### Table of formation energy and density: crystals that contain selenium

This table covers 13 crystals that contain selenium. Their formation energy and density come from rMS-RPBEl calculations run in VASP 6.6.1.

```
crystal	structure	formation energy (eV/atom)	density (g/cm³)
In3AgAs2Se2	P-4m2	-0.2878	5.4
MgGeSe3	R-3	-0.4502	4.8
Al2Ag2Se3S	C2	-0.6003	4.6
PdPtSe4	P2_1/c	-0.1019	8.7
AlAgSe2	I-42d	-0.5713	4.8
Mg2SiGeSe6	R3	-0.5043	4.6
PtSe2	Pa-3	-0.0701	10.0
PdSe2	Pa-3	-0.1466	7.3
Mg2TiGeSe6	R3	-0.7517	4.6
Mg2GeSnSe6	R3	-0.5206	4.9
Al2Ag2SeS3	C2	-0.6650	4.1
MgSiSe3	R-3	-0.5603	4.4
AlAgSeS	I2_12_12_1	-0.6308	4.4
```

The formation energy ranges from -0.7517 eV/atom for Mg2TiGeSe6 to -0.0701 eV/atom for PtSe2. In most pairs, the crystal with the higher density also has the higher formation energy. AlAgSe2 and Mg2SiGeSe6 run against this tendency: AlAgSe2 has the higher density (4.8 g/cm³ against 4.6 g/cm³), yet its formation energy is lower, -0.5713 eV/atom against -0.5043 eV/atom. Mg2TiGeSe6 is a further exception. Its density is higher than that of MgSiSe3 (4.6 g/cm³ against 4.4 g/cm³), yet its formation energy is lower than that of MgSiSe3 (-0.7517 eV/atom against -0.5603 eV/atom). For the rest of the table the mean formation energy is -0.3771 eV/atom, compared with -0.6169 eV/atom for the 4 crystals that contain aluminium.